# Crystals of space group C2/c: net spin moment per atom, volume per atom and density

Using VASP at the PBEsol level, we calculated the net spin moment per atom, volume per atom and density of 8 crystals of space group C2/c. The values are listed below. Unlike the other columns, the mean atomic mass was not calculated. It is fixed by the formula of each crystal.

| crystal | net moment per atom (μB) | volume per atom (Å³) | density (g/cm³) | mean atomic mass (u) |
|---|---|---|---|---|
| CoPd3 | 0.767 | 13.70 | 11.46 | 95 |
| GdNbSe4 | 1.165 | 24.14 | 6.49 | 94 |
| Co2Te3O8 | 0.462 | 13.86 | 5.79 | 48 |
| Na2Fe3P2Cl2 | 0.665 | 17.30 | 3.69 | 38 |
| V3O5 | 0.619 | 9.96 | 4.85 | 29 |
| GdB3O6 | 0.700 | 9.71 | 4.89 | 29 |
| SmB3O6 | 0.500 | 10.18 | 4.55 | 28 |
| FeHO2 | 0.000 | 8.55 | 4.31 | 22 |

There is a general tendency for the density to rise with the mean atomic mass: a higher mean atomic mass mostly goes with a higher density. Compare Na2Fe3P2Cl2 with SmB3O6: Na2Fe3P2Cl2 has the higher mean atomic mass (38 u against 28 u) but the lower density (3.69 g/cm³ against 4.55 g/cm³). Density is the mean atomic mass divided by the volume per atom. For Na2Fe3P2Cl2 the mean atomic mass is higher than for SmB3O6, but the volume per atom is larger as well (17.30 Å³ against 10.18 Å³), and this is enough to make Na2Fe3P2Cl2 the less dense of the two.